## Calculated transverse speed of sound, formation energy and shear modulus across crystals of space group Cm

We run the unnamed code with PBEsol on 14 crystals of space group Cm and report their calculated transverse speed of sound, formation energy and shear modulus in the table.

| crystal | transverse speed of sound (km/s) | formation energy (eV/atom) | shear modulus (GPa) |
|---|---|---|---|
| Sc2NbSbO8 | 3.43 | -2.727 | 52 |
| Ga3InO6 | 2.94 | -1.771 | 52 |
| MgZn3Se4 | 2.20 | -0.790 | 23 |
| NiPt3W | 2.47 | -0.278 | 119 |
| Cu2HgGeTeSeS2 | 1.95 | -0.222 | 24 |
| Mg2Cd2Se3S | 1.88 | -0.916 | 15 |
| Sc3Al2InN6 | 5.25 | -1.356 | 142 |
| Ge3Sn3Te3Se2S | 2.17 | -0.260 | 29 |
| Hg4Se3S | 1.34 | -0.198 | 14 |
| CaMg3Se4 | 1.52 | -1.325 | 7 |
| GaCdCuS3 | 2.42 | -0.593 | 27 |
| Ga3InN4 | 3.69 | -0.390 | 87 |
| Si9GeSn2 | 3.82 | 0.091 | 51 |
| Mg4BeCdTe6 | 1.80 | -0.654 | 14 |

The table places Si9GeSn2 at the top in formation energy, with 0.091 eV/atom, and Sc2NbSbO8 at the bottom, with -2.727 eV/atom. Across the table, the transverse speed of sound gives no clear guide to the formation energy. The 3 crystals that contain germanium have a mean formation energy of -0.130 eV/atom, the others one of -1.000 eV/atom.

Some of these crystals exist only on paper, and calculations like these do not reveal whether every one of them can be made.